The table below lists the density and formation energy of 9 crystals of space group P-3m1 that contain antimony, calculated with SevenNet-l3i5 in SevenNet.

| crystal | density (g/cm³) | formation energy (eV/atom) |
|---|---|---|
| Cs3Sb2Br9 | 3.94 | -1.30 |
| CaZn2Sb2 | 5.25 | -0.45 |
| SrZn2Sb2 | 5.48 | -0.49 |
| Na3TaSb2O9 | 5.66 | -1.89 |
| SrCd2Sb2 | 5.85 | -0.51 |
| AlIn2Sb3 | 6.28 | 0.00 |
| GaIn2Sb3 | 6.67 | 0.01 |
| MnCrSb2 | 7.18 | 0.00 |
| In2AuSb2 | 8.68 | 0.08 |

- Where the density is higher, the formation energy is in most cases higher too.
- For Na3TaSb2O9 and CaZn2Sb2, the tendency is reversed. Although Na3TaSb2O9 has the higher density (5.66 g/cm³ against 5.25 g/cm³), its formation energy of -1.89 eV/atom is lower than that of CaZn2Sb2, -0.45 eV/atom.
- For density, the extremes are In2AuSb2 with 8.68 g/cm³ and Cs3Sb2Br9 with 3.94 g/cm³.
- The 3 crystals that contain indium have a mean density of 7.21 g/cm³, while the others average 5.56 g/cm³.